**Status of the density of states near the Fermi level and density calculations for crystals that contain silver**

I have now computed density of states near the Fermi level and density for 10 crystals that contain silver with SG4, running VASP, and the results are collected in the following table.

| crystal | structure | DOS within 0.2 eV of the Fermi level (states/eV per atom) | density (g/cm³) |
|---|---|---|---|
| In2Ni3Ag | P6/mmm | 0.790 | 8.7 |
| Nb3Ag4 | I4/mmm | 0.652 | 9.8 |
| CoCuAgSn | Pmmm | 0.643 | 10.0 |
| CuAgPdSn | Pmmm | 0.366 | 10.4 |
| Al7Ag | Cmmm | 0.329 | 3.8 |
| SrAg2Ge2 | I4/mmm | 0.300 | 7.2 |
| CuAgAuSn | Pmmm | 0.297 | 12.0 |
| CuAg7 | Fm-3m | 0.287 | 10.6 |
| In3AgSe2N2 | P-4m2 | 0.175 | 6.4 |
| Al2InAgTe4 | I-4 | 0.086 | 5.7 |

The density of states near the Fermi level ranges from 0.086 states/eV per atom for Al2InAgTe4 to 0.790 states/eV per atom for In2Ni3Ag. Knowing the density of a crystal here tells me little about its density of states near the Fermi level.

I should add that these calculations say nothing about whether every one of these crystals can be made. Some exist only on paper.